## Band gap, surface energy, mean nearest-neighbour distance and electron affinity of films that contain aluminium

This page collects calculated values of band gap, surface energy, mean nearest-neighbour distance and electron affinity for 15 films that contain aluminium. All calculations were carried out in VASP with LDA.

```
crystal,crystal structure,film,band gap (eV),surface energy (J/m²),mean nearest-neighbour distance (Å),electron affinity (eV)
NbAlO4(010),Cmmm,6.5 Å,2.9,0.56,1.868,4.473
AlGaPN(11-20),P3m1,3.5 Å,2.4,0.59,1.964,3.419
GaAl3As4(010),Cm,4.0 Å,1.9,0.71,2.382,3.981
AlGa2P3(11-20),P3m1,3.8 Å,1.8,0.84,2.269,4.042
TaAlO4(100),I-4m2,5.7 Å,1.8,1.39,1.837,4.551
Al2GaInO6(10-10),P-3m1,10.9 Å,1.7,1.35,1.878,4.469
Al2Ga2InP5(100),Imm2,3.9 Å,1.6,0.81,2.296,4.024
Al3GaSbAs3(010),Cm,4.1 Å,1.6,0.68,2.412,3.977
Al2InAs3(100),I-4m2,4.1 Å,1.6,0.68,2.421,3.958
InAlN2(110),I-42d,8.2 Å,0.9,2.11,1.902,4.562
Al2InSb2As(100),I-4m2,4.3 Å,0.9,0.57,2.539,4.117
AlInSbP(11-20),R3m,8.4 Å,0.9,0.48,2.484,4.280
Al3GaAsP3(11-20),R3m,9.7 Å,0.8,1.00,2.340,4.843
AlIn2SbAs2(010),Imm2,8.6 Å,0.6,0.66,2.574,4.229
Al2Ga2InAs5(11-20),R3m,6.1 Å,0.2,0.82,2.445,5.115
```

In general, the band gap falls as the mean nearest-neighbour distance rises, though not in every case. One departure concerns GaAl3As4(010) and InAlN2(110). The mean nearest-neighbour distance is 2.382 Å for GaAl3As4(010) and 1.902 Å for InAlN2(110), while the band gap is 1.9 eV and 0.9 eV respectively, so the band gap of GaAl3As4(010) is larger despite the larger mean nearest-neighbour distance. Al2InAs3(100) and Al2Ga2InAs5(11-20) have nearly the same mean nearest-neighbour distance (2.421 Å and 2.445 Å) but clearly different band gaps (1.6 eV and 0.2 eV). For the 3 entries that contain oxygen, the band gap averages 2.1 eV. The corresponding mean for the other entries is 1.3 eV.